The table lists the volume per atom, Debye temperature and bulk modulus of 7 crystals of space group P4/m, calculated with PET-MAD-S 1.6 in UPET 0.3.1.

```
crystal    volume per atom (Å³)  elastic Debye temperature (K)  bulk modulus (GPa)
Cs2GePbI6                45.833                         123.75               17.05
Na2CuSbI6                36.570                         123.76               24.20
Hf5TiSi4                 17.515                         389.62              128.07
LuYP4C4                  15.811                         357.56               69.07
HfTi5Si4                 15.664                         537.56              126.48
LaYB4C4                  11.010                         656.34              152.83
LuYB4C4                  10.027                         636.69              162.08
```

Crystals with a higher Debye temperature mostly have a higher bulk modulus as well. Compare HfTi5Si4 with Hf5TiSi4: the Debye temperature is 537.56 K for HfTi5Si4 and 389.62 K for Hf5TiSi4, while the bulk modulus is 126.48 GPa and 128.07 GPa. So the crystal with the higher Debye temperature here has the lower bulk modulus. Crystals that contain carbon, 3 in this table, reach a mean bulk modulus of 127.99 GPa, while the others average 73.95 GPa. The lowest bulk modulus belongs to Cs2GePbI6 (17.05 GPa), the highest bulk modulus to LuYB4C4 (162.08 GPa).